# Calculated electron affinity, ionisation energy and band gap for films with (110) faces

Below are 10 films with (110) faces, each with its electron affinity, ionisation energy and band gap as calculated with PBE+D3(BJ) in VASP. The geometries come from an earlier relaxation with PBE, not from the method used for the values.

| crystal | crystal structure | film | electron affinity (eV) | ionisation energy (eV) | band gap (eV) |
|---|---|---|---|---|---|
| SiO2(110) | rutile | 6.0 Å | 4.040 | 8.1 | 4.09 |
| AlN(110) | zinc blende | 7.8 Å | 3.217 | 5.5 | 2.25 |
| Ge2N2O(110) | Imm2 | 11.8 Å | 5.131 | 6.8 | 1.69 |
| AgGaS2(110) | I-42d | 10.2 Å | 4.363 | 6.0 | 1.59 |
| CdTe(110) | zinc blende | 7.0 Å | 3.806 | 5.3 | 1.48 |
| CdSe(110) | zinc blende | 8.8 Å | 4.388 | 5.7 | 1.35 |
| Li3As(110) | Fm-3m | 15.2 Å | 2.830 | 4.0 | 1.13 |
| InAs(110) | zinc blende | 8.7 Å | 4.111 | 4.9 | 0.79 |
| GaAs(110) | zinc blende | 14.2 Å | 4.167 | 4.9 | 0.73 |
| HgSe(110) | zinc blende | 8.9 Å | 4.773 | 5.4 | 0.59 |

Crystals with a higher ionisation energy mostly have a larger band gap too. HgSe(110) and Li3As(110) go against this. HgSe(110) has the higher ionisation energy, 5.4 eV to 4.0 eV, while its band gap of 0.59 eV is smaller than the 1.13 eV of Li3As(110). The ionisation energy of AlN(110) is 5.5 eV, that of HgSe(110) 5.4 eV, close to each other. Yet the band gap is 2.25 eV for AlN(110) and 0.59 eV for HgSe(110). The band gap ranges from 0.59 eV for HgSe(110) up to 4.09 eV for SiO2(110). The 3 crystals that contain arsenic have a mean band gap of 0.88 eV. The others average 1.86 eV.